# Worked example on crystals that contain caesium: formation energy and volume per atom

The values in the table were not taken from experiment but calculated with SevenNet-l3i5 in SevenNet 0.13.0: they gave the formation energy and volume per atom of 14 crystals that contain caesium. The mean atomic mass in the table was not a result of the calculations but followed directly from the formula.

```
crystal            structure  formation energy (eV/atom)  volume per atom (Å³)  mean atomic mass (u)
CsKSiF6                F-43m                     -3.1808                 18.49                    35
CsTi2InO6             P4/mmm                     -2.1625                 12.51                    44
Cs4PtRhF12             P-3m1                     -2.2426                 20.11                    59
Cs2TaNbO6               Pmm2                     -2.4817                 18.84                    64
Cs2AgPBr6             P4/mmm                     -0.9848                 33.09                    88
Cs3ClO              P6_3/mmc                     -1.3719                 38.41                    90
Cs3CuO              P6_3/mmc                     -0.3539                 39.52                    96
Cs2AgSbBr6             Fm-3m                     -1.1791                 36.68                    97
Cs2IrI3Cl3               R3m                     -1.0699                 38.97                   105
CsPbICl2              P4/mmm                     -1.4003                 42.11                   108
Cs2ZrI3Br3               R3m                     -1.5791                 43.91                   109
Cs2Au2I5Br              Fmm2                     -0.8628                 42.98                   137
CsPbI3      cubic perovskite                     -1.1247                 52.00                   144
CsBi2            cubic Laves                     -0.3012                 39.47                   184
```

As a rule, though not without exceptions, the crystals with the larger volume per atom were also those with the higher mean atomic mass. Comparing Cs2ZrI3Br3 with CsBi2 gave a counterexample. The volume per atom of Cs2ZrI3Br3, 43.91 Å³, was larger than that of CsBi2, 39.47 Å³, whereas its mean atomic mass, 109 u, was lower than the 184 u found for CsBi2. We also recorded an exception for Cs3CuO against Cs2IrI3Cl3. With volume per atom values of 39.52 Å³ and 38.97 Å³, Cs3CuO was the one with the larger volume per atom, but its mean atomic mass (96 u) was lower than that of Cs2IrI3Cl3 (105 u). The 5 crystals that contain iodine had a mean volume per atom of 43.99 Å³, against 28.57 Å³ for the rest. Of all entries, CsPbI3 had the largest volume per atom (52.00 Å³) and CsTi2InO6 the smallest volume per atom (12.51 Å³). With a volume per atom of 39.52 Å³, Cs3CuO was close to CsBi2 at 39.47 Å³. Their mean atomic masses, however, were clearly apart, at 96 u and 184 u.